This table collects density of states near the Fermi level and formation energy for 9 crystals of space group P-3m1, all obtained from r2SCAN calculations in VASP.

\begin{tabular}{lrr}
\hline
crystal & DOS within 0.2 eV of the Fermi level (states/eV per atom) & formation energy (eV/atom) \\
\hline
BaGa2H2 & 0.0 & -0.55 \\
TiAlMoC & 0.3 & -0.54 \\
SrGa2H2 & 0.0 & -0.52 \\
CaGa2H2 & 0.0 & -0.44 \\
Co2NiSi6 & 0.2 & -0.43 \\
In3Te2S & 0.4 & -0.41 \\
Al2Ni & 0.4 & -0.31 \\
CoAuSn2 & 0.5 & -0.05 \\
Pt3Mo2 & 1.2 & 0.09 \\
\hline
\end{tabular}

The formation energy and the density of states near the Fermi level tend to rise together. Where the formation energy is higher, the density of states near the Fermi level is mostly higher. CaGa2H2 departs from the tendency relative to TiAlMoC: a higher formation energy (-0.44 eV/atom against -0.54 eV/atom) with a lower density of states near the Fermi level (0.0 states/eV per atom against 0.3 states/eV per atom). Averaged over the 3 crystals that contain gallium, the formation energy is -0.50 eV/atom. Over the remaining crystals it is -0.28 eV/atom. The series CaGa2H2 -0.44 eV/atom, SrGa2H2 -0.52 eV/atom, BaGa2H2 -0.55 eV/atom replaces one element by the next one down its group. The formation energy decreases at every step. The extremes of formation energy are 0.09 eV/atom for Pt3Mo2 and -0.55 eV/atom for BaGa2H2.